Calculated minimum direct gaps for crystals that contain lithium

We calculated the minimum direct gaps of 13 crystals that contain lithium with HSE06 in the unnamed plane-wave code. The table gives the values. The calculations started from crystal structures that had been relaxed with PBE. No calculation was needed for the mean atomic mass, which followed from the formula.

<table>
<tr><th>crystal</th><th>mean atomic mass (u)</th><th>minimum direct gap (eV)</th></tr>
<tr><td>LiIn2CuSe4 (I-4)</td><td>77.0</td><td>1.40</td></tr>
<tr><td>NaLiO (I4/mmm)</td><td>15.3</td><td>1.46</td></tr>
<tr><td>Cs2LiPb3I9 (P-3m1)</td><td>135.8</td><td>2.01</td></tr>
<tr><td>Li3N (P6/mmm)</td><td>8.7</td><td>2.19</td></tr>
<tr><td>Na3LiFe4S8 (P1)</td><td>34.7</td><td>2.52</td></tr>
<tr><td>LiAgO (I4/mmm)</td><td>43.6</td><td>2.94</td></tr>
<tr><td>LiZr2BiO6 (P4/mmm)</td><td>49.4</td><td>3.73</td></tr>
<tr><td>LiHf2BiO6 (P4/mmm)</td><td>66.9</td><td>3.82</td></tr>
<tr><td>KLiTa2O6 (R32)</td><td>50.4</td><td>3.94</td></tr>
<tr><td>NaLiTa2O6 (R32)</td><td>48.8</td><td>4.50</td></tr>
<tr><td>Na3LiFe4O8 (P1)</td><td>26.7</td><td>4.59</td></tr>
<tr><td>LiTaO3 (Amm2)</td><td>47.2</td><td>5.14</td></tr>
<tr><td>LiTaO3 (Cmcm)</td><td>47.2</td><td>5.38</td></tr>
</table>

In this set, the minimum direct gap was largest for LiTaO3 (Cmcm), with 5.38 eV, and smallest for LiIn2CuSe4, with 1.40 eV. The mean atomic mass did not follow the minimum direct gap in any clear way across these crystals. A mean minimum direct gap of 4.74 eV was found for the 4 crystals that contain tantalum, and one of 2.74 eV for all others.